Below are ionisation energy, electron affinity and minimum direct gap for 7 single layers. All numbers come from r2SCAN calculations run in VASP. Before these calculations, all structures had been relaxed using LDA.

| crystal | ionisation energy (eV) | electron affinity (eV) | minimum direct gap (eV) |
|---|---|---|---|
| Ge2SeS | 4.300 | 3.094 | 1.219 |
| Sb2Te3 | 4.881 | 3.938 | 0.936 |
| Cd2SeS | 5.127 | 4.286 | 0.960 |
| Sb2Se3 | 5.247 | 4.214 | 1.061 |
| Sb2S3 | 5.431 | 4.024 | 1.506 |
| TaVGeS6 | 5.647 | 5.380 | 0.377 |
| TaVPbS6 | 6.227 | 5.620 | 0.748 |

Crystals with a larger electron affinity mostly have a smaller minimum direct gap, though not in every case. Sb2Se3 and Sb2Te3 go against this: Sb2Se3 has the larger electron affinity (4.214 eV against 3.938 eV), yet its minimum direct gap is larger, 1.061 eV against 0.936 eV.

The 3 crystals that contain antimony have a mean minimum direct gap of 1.168 eV. The others average 0.826 eV. The minimum direct gap ranges from 0.377 eV for TaVGeS6 to 1.506 eV for Sb2S3.